### Calculated defect formation energy, outward shift of the neighbours, maximum shift of a host atom and gap between filled and empty levels of point defects in crystals that contain germanium

Calculated values of defect formation energy, outward shift of the neighbours, maximum shift of a host atom and gap between filled and empty levels follow for 6 point defects in crystals that contain germanium. Method: PBE. Program: VASP.

```
crystal    crystal structure                                                                                defect  defect formation energy (eV)  mean outward shift of neighbours (Å)  max. shift of a host atom (Å)  gap between filled and empty levels (eV)
Si4Ge3Sn                  Pm  Ge vacancy (site 1 of 3), +0.75% biaxial strain in the (100) plane, cell of 31 atoms                         1.582                                  −0.5                           2.03                                       0.0
Si2Ge3Sn                Imm2                                  Ge vacancy (next to 2 Ge and 2 Sn), cell of 29 atoms                         1.478                                  −0.4                           0.50                                       0.0
Zr2SiGeO8               Cmm2                                             O vacancy (site 4 of 4), cell of 23 atoms                         4.326                                  −0.1                           0.75                                       2.5
Si3GeO8                 Cmmm                                             O vacancy (site 1 of 3), cell of 23 atoms                         4.987                                  −0.1                           0.44                                       2.9
Zn2GeSnO6                 R3                                                   Zn-on-Sn antisite, cell of 40 atoms                         3.502                                   0.0                           0.32                                       0.0
Si3Ge3N8                R-3m                                     Ge-on-Si antisite (4-fold site), cell of 28 atoms                         1.964                                   0.1                           0.08                                       1.8
```

Crystals with a larger gap between filled and empty levels mostly have a higher defect formation energy as well. The Ge-on-Si antisite in Si3Ge3N8 goes against this. Its gap between filled and empty levels is larger than that of the Zn-on-Sn antisite in Zn2GeSnO6 (1.8 eV against 0.0 eV), yet its defect formation energy is lower (1.964 eV against 3.502 eV). Mean gap between filled and empty levels: 0.0 eV for the 3 crystals that contain tin, 2.4 eV for the rest.

The energies refer to neutral defects and to exchange of atoms with the pure elements.